## Computed defect formation energy and maximum shift of a host atom for a set of point defects in crystals that contain tellurium

For 11 point defects in crystals that contain tellurium, the table reports the defect formation energy and maximum shift of a host atom. All entries come from r2SCAN+D3(BJ)-ATM calculations that we run in the unnamed plane-wave code.

| crystal | crystal structure | defect | defect formation energy (eV) | max. shift of a host atom (Å) |
|---|---|---|---|---|
| Mg2Zn4Te5Se | P3m1 | Te vacancy (site 4 of 5), cell of 35 atoms | 3.59 | 1.091 |
| MgTe | rock salt | Te vacancy, cell of 53 atoms | 3.51 | 0.092 |
| Zn2Cd3Te3S2 | R3m | S vacancy (next to 3 Cd and 1 Zn), cell of 29 atoms | 3.47 | 0.720 |
| W2Mo2TeSe7 | P3m1 | Se vacancy (site 5 of 7), cell of 35 atoms | 3.43 | 0.081 |
| CaTe | rock salt | Ca vacancy, cell of 31 atoms | 2.27 | 0.047 |
| Zn5CdTeSe5 | Cm | Se interstitial, cell of 37 atoms | 1.90 | 1.044 |
| Cd2Hg2Te3Se | R3m | Te-on-Hg antisite (next to 3 Se and 1 Te), cell of 32 atoms | 1.68 | 0.250 |
| Mo4TeSe4S3 | Cm | Se-on-S antisite (site 3 of 3), cell of 24 atoms | 0.50 | 0.024 |
| CdHg2Te2Se | P3m1 | Te-on-Se antisite, cell of 24 atoms | 0.25 | 0.161 |
| YBiTeO2 | I4mm | Y interstitial, cell of 26 atoms | −0.08 | 2.155 |
| Zr3TiTe7Se | P3m1 | Se-on-Te antisite (site 7 of 7), cell of 36 atoms | −0.44 | 0.119 |

The table spans defect formation energy values between −0.44 eV, for the Se-on-Te antisite in Zr3TiTe7Se, and 3.59 eV, for the Te vacancy in Mg2Zn4Te5Se. No systematic connection between maximum shift of a host atom and defect formation energy appears in these data. The 3 crystals that contain zinc have a mean defect formation energy of 2.99 eV, and the remaining ones a mean defect formation energy of 1.39 eV.

All defects are neutral, and their energies refer to atoms exchanged with the pure elements.